# Minimum direct gaps across crystals with the cubic perovskite structure

We calculated the minimum direct gaps of 6 crystals with the cubic perovskite structure. The method was G0W0@PBE, and the runs were done in VASP. The structures were relaxed beforehand. That was done with PBEsol. Keep in mind that the mean atomic mass is not computed. It is fixed by the formula.

| crystal | minimum direct gap (eV) | mean atomic mass (u) |
|---|---|---|
| LiCdF3 | 7.444 | 35.3 |
| LiNbO3 | 3.567 | 29.6 |
| KCdF3 | 7.918 | 41.7 |
| KCaF3 | 10.071 | 27.2 |
| NaMgF3 | 10.809 | 20.9 |
| RbPbBr3 | 2.562 | 106.5 |

NaMgF3 has the largest minimum direct gap here, 10.809 eV. RbPbBr3 has the smallest, 2.562 eV. Now compare the minimum direct gap with the mean atomic mass. Crystals whose minimum direct gap is larger mostly have a lower mean atomic mass. This is a tendency, not a strict rule. Not every pair follows this. For KCdF3, the minimum direct gap is 7.918 eV, above the 3.567 eV of LiNbO3. But the mean atomic mass of KCdF3 is 41.7 u, which is higher than the 29.6 u of LiNbO3.